## Progress table: density of states near the Fermi level and work function of films with (010) faces

So far I have finished 15 films with (010) faces. The table shows their density of states near the Fermi level and work function, all calculated with PBE in Quantum ESPRESSO. All structures were relaxed beforehand with PBEsol, and I kept them fixed for the calculations reported here.

| crystal | crystal structure | film | DOS within 0.2 eV of the Fermi level (states/eV per atom) | work function (eV) |
|---|---|---|---|---|
| HfPtSi2(010) | Pmc2_1 | 6.8 Å | 0.677 | 3.4 |
| PtIrSi2(010) | P2_1/m | 7.1 Å | 0.443 | 4.8 |
| PdPtSiGe(010) | P2_1/m | 7.2 Å | 0.432 | 4.7 |
| HfTa3(010) | Cmmm | 9.5 Å | 1.545 | 4.4 |
| PtGe(010) | Pnma | 9.2 Å | 0.451 | 4.8 |
| NiSi(010) | – | 10 Å, Ni at the surface | 0.354 | 4.9 |
| TiSi2(010) | Fddd | 8.2 Å | 0.542 | 4.5 |
| WMo(010) | – | 9 Å, Mo at the surface | 0.806 | 4.7 |
| NiPtGe2(010) | P2_1/m | 7.2 Å | 0.516 | 4.7 |
| TiSi(010) | Cmmm | 12.4 Å | 0.673 | 3.6 |
| Cs2Rb(010) | Fmmm | 18.9 Å | 1.133 | 2.0 |
| Mn2CrMoAs4(010) | – | 12 Å, Mo at the surface | 0.761 | 3.6 |
| Zr2TiNi3(010) | – | 15 Å, Ti at the surface | 1.010 | 4.0 |
| Ag3O4(010) | P2_1/c | 9.2 Å | 0.600 | 6.1 |
| HfTiSi4(010) | Amm2 | 5.4 Å | 0.828 | 4.5 |

Among these results, Cs2Rb(010) has the smallest work function (2.0 eV) and Ag3O4(010) the largest work function (6.1 eV). I see a general tendency for a larger work function to go with a lower density of states near the Fermi level. The trend fails for Ag3O4(010) and PdPtSiGe(010). Ag3O4(010) leads in work function, 6.1 eV to 4.7 eV, and yet its density of states near the Fermi level of 0.600 states/eV per atom is higher than the 0.432 states/eV per atom of PdPtSiGe(010).